**Density of states near the Fermi level and outward shift of the neighbours across point defects in crystals that contain platinum**

This table gives calculated density of states near the Fermi level and outward shift of the neighbours for 7 point defects in crystals that contain platinum. The calculations used PBE and were run in Quantum ESPRESSO 7.5.

| crystal | crystal structure | defect | DOS within 0.4 eV of the Fermi level (states/eV per atom) | mean outward shift of neighbours (Å) |
|---|---|---|---|---|
| PdPt3Si2 | C222 | Pt vacancy (site 2 of 3), cell of 23 atoms | 0.3 | -0.077 |
| Pd3Pt3Si2Ge | P-62m | Si vacancy, cell of 26 atoms | 0.4 | -0.056 |
| MnPt | P4/mmm | Mn vacancy, cell of 31 atoms | 0.6 | -0.024 |
| CuPt | R-3m | Pt vacancy, cell of 31 atoms | 0.6 | -0.051 |
| PtW | P4/mmm | W vacancy, cell of 31 atoms | 0.8 | -0.013 |
| Fe6NiPt | P4/mmm | Fe vacancy (next to 10 Fe and 4 Pt), cell of 31 atoms | 0.9 | -0.022 |
| Pt4Ru | I4/mmm | Pt-on-Ru antisite, cell of 25 atoms | 1.4 | 0.033 |

The Pt-on-Ru antisite in Pt4Ru has the largest outward shift of the neighbours in the table, at 0.033 Å. The Pt vacancy in PdPt3Si2 has the smallest outward shift of the neighbours, at -0.077 Å. There is a clear tendency here. Where the density of states near the Fermi level is higher, the outward shift of the neighbours is usually larger too. The Fe vacancy in Fe6NiPt and the W vacancy in PtW are an exception. The Fe vacancy in Fe6NiPt has a higher density of states near the Fermi level than the W vacancy in PtW (0.9 states/eV per atom and 0.8 states/eV per atom), but a smaller outward shift of the neighbours (-0.022 Å and -0.013 Å).